**A table of minimum direct gap, ionisation energy and electron affinity for films that contain oxygen**

The table below lists the minimum direct gap, ionisation energy and electron affinity of 10 films that contain oxygen, all calculated with PBEsol in VASP. The structures come from an earlier relaxation with r2SCAN.

| crystal | crystal structure | film | minimum direct gap (eV) | ionisation energy (eV) | electron affinity (eV) |
|---|---|---|---|---|---|
| Ca4P2O(100) | I4/mmm | 11.3 Å | 0.203 | 2.928 | 2.7 |
| HfGeO4(100) | Cmmm | 12.9 Å | 1.207 | 7.842 | 6.6 |
| InGaZnO4(11-20) | R3m | 8.2 Å | 1.517 | 6.035 | 4.7 |
| HfSnO4(100) | Cmmm | 6.7 Å | 1.824 | 7.719 | 5.9 |
| Sr2MgWO6(100) | I4/m | 11.0 Å | 1.836 | 5.443 | 3.6 |
| SiGeO4(100) | Cmmm | 9.2 Å | 2.667 | 7.798 | 5.1 |
| PbSbAsO6(11-20) | P312 | 5.2 Å | 3.026 | 6.589 | 3.6 |
| MgO(11-20) | wurtzite | 9.9 Å | 3.134 | 5.642 | 2.5 |
| BaZrO3(100) | I4/mcm | 11.9 Å | 3.553 | 5.982 | 2.5 |
| LiTaO3(11-20) | R3c | 5.2 Å | 3.924 | 6.312 | 2.4 |

The table shows an opposing tendency: a larger minimum direct gap usually goes with a smaller electron affinity. With a minimum direct gap of 2.667 eV, SiGeO4(100) outranks Ca4P2O(100) at 0.203 eV. Its electron affinity, however, comes out larger: 5.1 eV for SiGeO4(100) against 2.7 eV for Ca4P2O(100). No crystal here has a minimum direct gap above that of LiTaO3(11-20), 3.924 eV, and none falls below that of Ca4P2O(100), 0.203 eV.